Table of formation energy and density, crystals that contain germanium

For 9 crystals that contain germanium I calculated formation energy and density with PBEsol. The runs were done in VASP 6.6.1, and the results are in the table.

```
crystal               formation energy (eV/atom)  density (g/cm³)
Li4MgGeO4 (C2/m)                          -1.723             3.37
In2GeSnO6 (R3)                            -1.526             6.70
Zr3Ti2Ge3 (P6_3/mcm)                      -0.881             6.90
Co5Ni2Si2Ge2 (P3m1)                       -0.357             8.17
MgCu2GeTe4 (I-4)                          -0.219             5.46
In2GeTe2S2 (Imm2)                         -0.209             5.84
NiGeTeS (R3m)                             -0.127             6.71
ZnGeAsP (P3m1)                            -0.111             4.78
HfGe2Pb (P-4m2)                            0.439             7.39
```

Sorted by density, the formation energy values are scattered without a clear pattern. The density of In2GeSnO6 (6.70 g/cm³) is close to that of NiGeTeS (6.71 g/cm³). Their formation energy values, -1.526 eV/atom and -0.127 eV/atom, are not. The density of Co5Ni2Si2Ge2 is the highest in the set (8.17 g/cm³), and that of Li4MgGeO4 is the lowest (3.37 g/cm³).